# Calculated lattice parameter a and refractive index at 589 nm of crystals of space group R-3 that contain oxygen

The table below lists the lattice parameter a and refractive index at 589 nm of 8 crystals of space group R-3 that contain oxygen, as they were calculated with HSE06 in VASP 6.6.1.

```json
[
  {"crystal": "MgSiO3", "a (Å)": 4.72, "refractive index at 589 nm": 1.658},
  {"crystal": "LiVO3", "a (Å)": 4.88, "refractive index at 589 nm": 2.287},
  {"crystal": "VCuO3", "a (Å)": 4.94, "refractive index at 589 nm": 3.941},
  {"crystal": "VAuO3", "a (Å)": 4.97, "refractive index at 589 nm": 2.981},
  {"crystal": "VAgO3", "a (Å)": 5.03, "refractive index at 589 nm": 2.502},
  {"crystal": "La2AlGaO6", "a (Å)": 5.45, "refractive index at 589 nm": 2.003},
  {"crystal": "La2ScAlO6", "a (Å)": 5.57, "refractive index at 589 nm": 2.030},
  {"crystal": "Ba2BiSbO6", "a (Å)": 6.07, "refractive index at 589 nm": 2.144}
]
```

Between the refractive index at 589 nm and the lattice parameter a, no clear relation could be made out for these crystals. The mean lattice parameter a was 4.96 Å for the 4 crystals that contain vanadium and 5.45 Å for the others.